Below are 7 germanium-doped crystals that contain phosphorus with their maximum atomic spin moment, change in volume per atom, distance to the site's neighbours and maximum gap near the Fermi level. The values come from r2SCAN calculations in VASP 6.6.1.

| crystal | crystal structure | defect | max. spin moment of an atom (μB) | change in volume (%) | mean distance to neighbours (Å) | max. gap near the Fermi level (eV) |
|---|---|---|---|---|---|---|
| Na3P | P6_3/mmc | Ge-doped, cell of 24 atoms | 0.241 | 3.0 | 3.1247 | 0.430 |
| Al3P2N | P3m1 | Ge-doped, cell of 24 atoms | 0.252 | 8.5 | 2.4881 | 0.308 |
| BPS4 | I-4 | Ge-doped, cell of 30 atoms | 0.184 | 5.8 | 2.3699 | 1.853 |
| LiZnPS4 | I-4 | Ge-doped, cell of 35 atoms | 0.085 | 1.2 | 2.2043 | 3.093 |
| BPO4 | I-4 | Ge-doped, cell of 30 atoms | 0.318 | 9.6 | 1.9039 | 3.833 |
| KPTeH2O3 | Cm | Ge-doped, cell of 32 atoms | 0.156 | 2.1 | 1.7972 | 3.089 |
| YPO4 | I4_1/amd | Ge-doped, cell of 36 atoms | 0.101 | 2.4 | 1.7387 | 6.241 |

The largest change in volume per atom belongs to Ge-doped BPO4 (9.6 %) and the smallest to Ge-doped LiZnPS4 (1.2 %). On the whole, the maximum atomic spin moment is larger where the change in volume per atom is larger. The tendency does not hold for Ge-doped BPS4 and Ge-doped Na3P. Although Ge-doped BPS4 has the larger change in volume per atom of the two (5.8 %, 3.0 %), its maximum atomic spin moment of 0.184 μB is smaller than the 0.241 μB of Ge-doped Na3P.